# Computed work function and density of states near the Fermi level for sheets that contain sulfur

The entries in the table are the work function and density of states near the Fermi level of 10 sheets that contain sulfur, computed with rev-vdW-DF2 in CP2K. The crystal structures used here had been relaxed beforehand with PBE+D3(BJ).

| crystal | form | work function (eV) | DOS within 0.2 eV of the Fermi level (states/eV per atom) |
|---|---|---|---|
| NbS2 | 2 layers | 6.25 | 0.86 |
| TaMoS4 | 2 layers | 6.19 | 0.47 |
| TaS2 | parallel, S over Ta | 6.13 | 0.74 |
| HfTaSn2S8 | single layer | 6.03 | 0.14 |
| TaWSeS3 | 2 layers | 5.98 | 0.48 |
| NbWMo2S8 | 2 layers | 5.94 | 0.31 |
| NbWMoS6 | single layer | 5.92 | 0.34 |
| Ta2PdS6 | single layer | 5.68 | 0.15 |
| TaSeS | 2 layers | 5.05 | 0.48 |
| ReMoS4 | single layer | 4.64 | 0.50 |

Knowing the density of states near the Fermi level of a crystal in this table tells us little about its work function.